Calculations with PBE, performed in VASP, yield the bulk modulus, electronic permittivity, volume per atom and Young's modulus of the 10 crystals of space group F-43m listed below.

| crystal | bulk modulus (GPa) | electronic relative permittivity | volume per atom (Å³) | Young's modulus (GPa) |
|---|---|---|---|---|
| BaSrZrTiO6 | 159 | 5.5 | 13.68 | 234 |
| ZnAl4CdO8 | 180 | 3.6 | 10.35 | 207 |
| BaSrLiReO6 | 89 | 4.8 | 13.16 | 117 |
| CsRbCaZnBr6 | 23 | 3.4 | 34.03 | 27 |
| RbKHfCl6 | 11 | 2.8 | 30.53 | 14 |
| CsRbPtCl6 | 10 | 3.0 | 31.27 | 14 |
| CsRbTiCl6 | 10 | 3.0 | 31.32 | 12 |
| CsRbHfCl6 | 9 | 2.7 | 32.88 | 12 |
| CsRbZrCl6 | 9 | 2.8 | 33.11 | 11 |
| CsRbTeBr6 | 8 | 3.7 | 39.14 | 11 |

A higher Young's modulus goes, as a rule, with a higher bulk modulus. A counterexample is provided by BaSrZrTiO6 and ZnAl4CdO8. The Young's modulus is 234 GPa for BaSrZrTiO6 and 207 GPa for ZnAl4CdO8, so that of BaSrZrTiO6 is higher. The bulk modulus is 159 GPa for BaSrZrTiO6 and 180 GPa for ZnAl4CdO8, so that of BaSrZrTiO6 is lower. A mean Young's modulus of 14 GPa is found for the 7 crystals that contain rubidium, and one of 186 GPa for the rest. In the series CsRbTiCl6 12 GPa, CsRbZrCl6 11 GPa, CsRbHfCl6 12 GPa, a single element is replaced by the next one down its group, but the Young's modulus does not change in one direction throughout.